The band gaps of crystals that contain oxygen

In this section we look at 13 crystals that contain oxygen, whose band gaps were calculated with HSE06 in VASP and are given in the table below. The starting point for these calculations was a set of structures already relaxed with PBEsol. The mean atomic mass in the table is not a result of the calculations but follows directly from the formula.

\begin{tabular}{lrrr}
\hline
crystal & structure & mean atomic mass (u) & band gap (eV) \\
\hline
SrTi2SnO6 & Amm2 & 40 & 2.69 \\
ZrHfTi2O8 & Imm2 & 41 & 3.88 \\
SrMoO4 & I4\_1/a & 41 & 5.20 \\
KCaHfNbO6 & F-43m & 45 & 3.90 \\
WMoO6 & P2\_1 & 47 & 2.29 \\
SrLaScO4 & I4mm & 48 & 4.89 \\
W2MoO9 & P-3m1 & 51 & 1.22 \\
HfGeO4 & I-4m2 & 53 & 4.77 \\
Rb2O & antifluorite & 62 & 2.81 \\
La2LuYO6 & Pm & 64 & 5.53 \\
In2CO & P-6m2 & 64 & 0.00 \\
TiSnPb2O6 & I4/m & 68 & 3.46 \\
Ba2TaBiO6 & Fm-3m & 76 & 3.65 \\
\hline
\end{tabular}

Within this set of crystals, the mean atomic mass and the band gap vary without any clear connection between them. The band gap is largest for La2LuYO6, where it reaches 5.53 eV, and smallest for In2CO, where it comes to 0.00 eV.